### Computed band gaps across a set of crystals of three elements

Listed here are 13 crystals of three elements together with their band gaps, which were obtained from LAK calculations in VASP. Structural relaxation had been carried out separately with PBE+D3(BJ), prior to the calculations reported here. Mean atomic masses were obtained from the formulas and are not outputs of the calculations.

```
crystal          band gap (eV)  mean atomic mass (u)
AlB5N6 (P-6m2)            3.17                  13.8
ScTaCl8 (P2)              2.46                  51.0
WMo3S8 (P-6m2)            0.94                  60.7
WMo2S6 (Cm)               0.98                  63.1
TaNbS4 (P-6m2)            0.00                  67.0
WMoS4 (Pmma)              0.92                  68.0
ReMoS4 (P-6m2)            0.00                  68.4
Mo2Se3S (P2/m)            0.85                  76.8
Cu4Te3Se (P4mm)           0.00                  89.5
W3MoSe8 (Cmcm)            1.03                 106.6
Sn2Te3S (P2/m)            0.00                 108.7
HfTeSe (P2/m)             0.00                 128.4
HfTeSe (P3m1)             0.00                 128.4
```

Crystals with a larger band gap tend to have a lower mean atomic mass. One deviation concerns W3MoSe8 and TaNbS4, where the band gap is larger for W3MoSe8 (1.03 eV, compared with 0.00 eV for TaNbS4) but the mean atomic mass of W3MoSe8 (106.6 u) is higher than that of TaNbS4 (67.0 u). On average, crystals that contain tellurium (4 of them) show a band gap of 0.00 eV, and the others one of 1.15 eV.